Calculated density and band gap for crystals of space group I4/mmm that contain chlorine

The values in the following table are density and band gap for 15 crystals of space group I4/mmm that contain chlorine, all computed with r2SCAN in the unnamed code.

| crystal | density (g/cm³) | band gap (eV) |
|---|---|---|
| SrPb2Cl6 | 4.026 | 2.81 |
| Cd3Cl4F2 | 3.497 | 3.22 |
| ZnPb2Cl6 | 5.299 | 2.59 |
| CsK3I2Cl2 | 2.838 | 4.89 |
| Li5BrCl4 | 2.428 | 6.60 |
| Ba3In2Cl2O5 | 5.789 | 2.18 |
| CdPb2Cl6 | 5.062 | 2.74 |
| CsAuCl3 | 4.739 | 0.79 |
| HgPb2Cl6 | 5.493 | 1.09 |
| CaPb2Cl6 | 4.219 | 3.18 |
| Cu5BrCl4 | 5.255 | 0.80 |
| Ca3Cu2Cl2O4 | 4.007 | 0.00 |
| Cs3KI2Cl2 | 3.197 | 4.65 |
| K4Na2MnCl8 | 2.031 | 3.87 |
| K2Na3Cl5 | 2.065 | 5.64 |

- Ba3In2Cl2O5 has the highest density here, at 5.789 g/cm³, and K4Na2MnCl8 the lowest, at 2.031 g/cm³.
- On the whole, the density falls as the band gap rises: where the band gap is larger, the density is mostly lower.
- For ZnPb2Cl6 and Ca3Cu2Cl2O4 the order is different: ZnPb2Cl6 has the larger band gap (2.59 eV versus 0.00 eV), while its density (5.299 g/cm³) is higher than that of Ca3Cu2Cl2O4 (4.007 g/cm³).
- Taking the 4 crystals that contain potassium separately, their mean density comes to 2.533 g/cm³, while the others average 4.529 g/cm³.
- Down the group the density neither rises nor falls all the way: ZnPb2Cl6 5.299 g/cm³, CdPb2Cl6 5.062 g/cm³, HgPb2Cl6 5.493 g/cm³.